## Ionisation energy, band gap and electron affinity of films with (110) faces that contain arsenic

Calculated values only: ionisation energy, band gap and electron affinity of 7 films with (110) faces that contain arsenic, obtained with GPAW 26.7.0 at the PBEsol level. Geometries come from an earlier relaxation with PBE.

| crystal | crystal structure | film | ionisation energy (eV) | band gap (eV) | electron affinity (eV) |
|---|---|---|---|---|---|
| CdSiAs2(110) | I-42d | 6.3 Å | 5.139 | 0.4 | 4.7 |
| Ga3AsP2(110) | – | 12 Å, As at the surface | 5.096 | 1.0 | 4.1 |
| GaAs(110) | zinc blende | 16.3 Å | 4.859 | 0.7 | 4.1 |
| InAs(110) | zinc blende | 19.6 Å | 4.852 | 0.2 | 4.6 |
| Al5Sb2As3(110) | – | 10 Å, Sb at the surface | 4.773 | 0.2 | 4.5 |
| Ga5Sb3As2(110) | – | 11 Å, As at the surface | 4.674 | 0.3 | 4.3 |
| LiCdAs(110) | half-Heusler | 8.9 Å | 4.255 | 0.5 | 3.7 |

At 4.7 eV, the electron affinity of CdSiAs2(110) is the largest in the set, while LiCdAs(110) sits at the bottom with 3.7 eV. The electron affinity mostly runs against the band gap here, with some exceptions. Compare CdSiAs2(110) with Al5Sb2As3(110). The band gap of CdSiAs2(110) is 0.4 eV, that of Al5Sb2As3(110) 0.2 eV, and yet the electron affinity of CdSiAs2(110) (4.7 eV) is larger than that of Al5Sb2As3(110) (4.5 eV).